The effective electron mass, effective hole mass and volume per atom of 10 crystals of four elements follow. They were calculated with VASP, using PBEsol.

```
crystal               electron mass (mₑ)  hole mass (mₑ)  volume per atom (Å³)
Al3Ga3As5P (Cm)                      0.1             0.2                  22.4
MgZnCd2Se4 (R3m)                     0.1             0.2                  26.2
AlGa6As3P4 (R3m)                     0.1             0.2                  21.2
AlInAsP (I2_12_12_1)                 0.1             0.3                  24.0
CsRbPb2I6 (P4/mmm)                   0.2             0.1                  48.6
Cd4Si3GeN8 (P1)                      0.3             1.1                  12.1
LaSc2SbO6 (R32)                      0.5             1.6                  12.9
Sc2GaInS6 (R3)                       0.5             0.5                  20.3
Lu2TaNbO8 (I-4m2)                    0.8             1.5                  14.0
LaYAl2Se6 (R32)                      0.8             0.3                  22.8
```

There is a negative tendency. Where the effective hole mass is larger, the volume per atom is mostly smaller. Not every pair fits. For AlInAsP the effective hole mass is 0.3 mₑ and the volume per atom is 24.0 Å³. For AlGa6As3P4 they are 0.2 mₑ and 21.2 Å³. The volume per atom of AlInAsP is larger, although its effective hole mass is larger.